## Computed lattice parameter c and mean nearest-neighbour distance across crystals of space group Pmmm that contain tellurium

What follows is a table of lattice parameter c and mean nearest-neighbour distance for 9 crystals of space group Pmmm that contain tellurium, computed with r2SCAN in GPAW. The column for mean atomic mass doesn't depend on the calculations at all, only on the formula.

| crystal | mean atomic mass (u) | c (Å) | mean nearest-neighbour distance (Å) |
|---|---|---|---|
| Mg2Cd2TeS3 | 62.15 | 7.83 | 2.70 |
| SiGeSn2Te8 | 113.24 | 9.70 | 2.80 |
| Mg3PtTe2Se2 | 85.14 | 8.01 | 2.77 |
| Ge3SnTe4 | 105.88 | 8.58 | 3.00 |
| Pb4TeSeS2 | 137.44 | 8.73 | 3.05 |
| Mg3HgTe2Se2 | 85.83 | 8.29 | 2.85 |
| Mg3CdTe2Se2 | 74.81 | 8.19 | 2.86 |
| Hf2SiGeTe8 | 123.21 | 9.60 | 2.79 |
| Mg3SnTe2Se2 | 75.60 | 8.26 | 2.88 |

Of all entries, SiGeSn2Te8 shows the largest lattice parameter c, 9.70 Å, and Mg2Cd2TeS3 the smallest, 7.83 Å. Crystals with a larger lattice parameter c mostly have a higher mean atomic mass as well, though not in every case.

An exception shows up with SiGeSn2Te8, whose lattice parameter c of 9.70 Å is larger than that of Pb4TeSeS2 (8.73 Å). Its mean atomic mass, 113.24 u, is nonetheless lower than the 137.44 u of Pb4TeSeS2. The 3 crystals that contain germanium have a mean lattice parameter c of 9.29 Å, the others one of 8.22 Å.